## Band gap, ionisation energy and maximum atomic spin moment of single layers from calculation

The table below lists the band gap, ionisation energy and maximum atomic spin moment of 9 single layers. I calculated all values with HSE06 in VASP. The geometries were fixed in advance by a relaxation with r2SCAN, and these calculations used them as they were.

```
crystal   band gap (eV)  ionisation energy (eV)  max. spin moment of an atom (μB)
MnBi2Te4            1.3                     5.3                               4.5
CrPS4               2.4                     6.6                               3.0
Cr2AsPS8            1.8                     6.7                               3.0
CrAsS4              1.7                     6.8                               3.0
MnBr2               4.2                     7.3                               4.6
NiBr2               3.3                     7.3                               1.6
CrClO               3.4                     7.7                               2.9
CoCl2               4.1                     8.1                               2.7
CuF2                4.9                     9.8                               0.8
```

The maximum atomic spin moment ranges from 0.8 μB for CuF2 to 4.6 μB for MnBr2. Crystals with a higher ionisation energy mostly have a smaller maximum atomic spin moment. Compare MnBr2 with CrPS4. Although MnBr2 has the higher ionisation energy, 7.3 eV against 6.6 eV, its maximum atomic spin moment of 4.6 μB is larger than that of CrPS4, 3.0 μB.